## Shear modulus, transverse speed of sound and density for a set of crystals of two elements

For this exercise we took 17 crystals of two elements and calculated their shear modulus, transverse speed of sound and density with EAM, using LAMMPS. The results are in the table.

| crystal | structure | shear modulus (GPa) | transverse speed of sound (km/s) | density (g/cm³) |
|---|---|---|---|---|
| Al2Cu | I4/mmm | 72.0 | 3.855 | 4.8 |
| ZrFe2 | cubic Laves | 101.8 | 3.521 | 8.2 |
| Al5Cu | C2/m | 36.1 | 3.233 | 3.5 |
| PtMo3 | Pm-3n | 106.0 | 2.912 | 12.5 |
| Ni2Mo3 | C2/m | 76.1 | 2.844 | 9.4 |
| TaW6 | C2/m | 141.8 | 2.738 | 18.9 |
| TaW3 | R-3m | 131.2 | 2.650 | 18.7 |
| CoCu3 | Cu3Au type | 55.8 | 2.503 | 8.9 |
| Co5Pd | R32 | 56.8 | 2.461 | 9.4 |
| Ni2Pd | C2/c | 49.5 | 2.227 | 10.0 |
| Ni3Pd2 | C2/m | 44.7 | 2.098 | 10.2 |
| AgMo | R-3m | 38.7 | 1.994 | 9.7 |
| Ta2Ni | I4/mcm | 50.5 | 1.830 | 15.1 |
| Cu3Pd | Cu3Au type | 31.6 | 1.802 | 9.7 |
| Ag3Au | Cu3Au type | 34.3 | 1.634 | 12.9 |
| MgAg3 | Cu3Au type | 21.1 | 1.629 | 7.9 |
| Al3Pb | Cu3Au type | 7.3 | 1.146 | 5.6 |

Next we compared the shear modulus with the transverse speed of sound. Crystals with a higher shear modulus mostly had a higher transverse speed of sound as well, though not in every case. The trend breaks for Co5Pd and Al5Cu. Although the shear modulus of Co5Pd is higher (56.8 GPa, compared with 36.1 GPa for Al5Cu), the transverse speed of sound of Co5Pd is lower (2.461 km/s, compared with 3.233 km/s). Likewise, TaW6 had a higher shear modulus than Al2Cu (141.8 GPa versus 72.0 GPa). Its transverse speed of sound, however, was lower: we obtained 2.738 km/s for TaW6 and 3.855 km/s for Al2Cu. The highest shear modulus in the table belonged to TaW6, with 141.8 GPa, and the lowest to Al3Pb, with 7.3 GPa. We split the table into two groups. The 3 crystals that contain tantalum had a mean shear modulus of 107.8 GPa, and the rest had a mean of 52.3 GPa.